I run r2SCAN+D4 calculations in VASP for 6 crystals of space group P-6m2 that contain oxygen, and the table shows the resulting band gaps. For the structures, I rely on relaxations done with PBE before the present calculations. The mean atomic mass is not a calculated result. It follows from the formula alone.

```
crystal    band gap (eV)  mean atomic mass (u)
Lu2GaInO6           2.62                    63
AlGaIn2O6           2.24                    42
La4Bi2O3            0.00                   114
Al2GaInO6           2.39                    33
GaInBi2O6           1.65                    70
La4N2O3             0.37                    70
```

I see a tendency for the mean atomic mass to be lower in crystals whose band gap is larger. Lu2GaInO6 and AlGaIn2O6 go against this: Lu2GaInO6 has the larger band gap (2.62 eV against 2.24 eV), yet its mean atomic mass is higher, 63 u against 42 u. The band gap ranges from 0.00 eV for La4Bi2O3 up to 2.62 eV for Lu2GaInO6.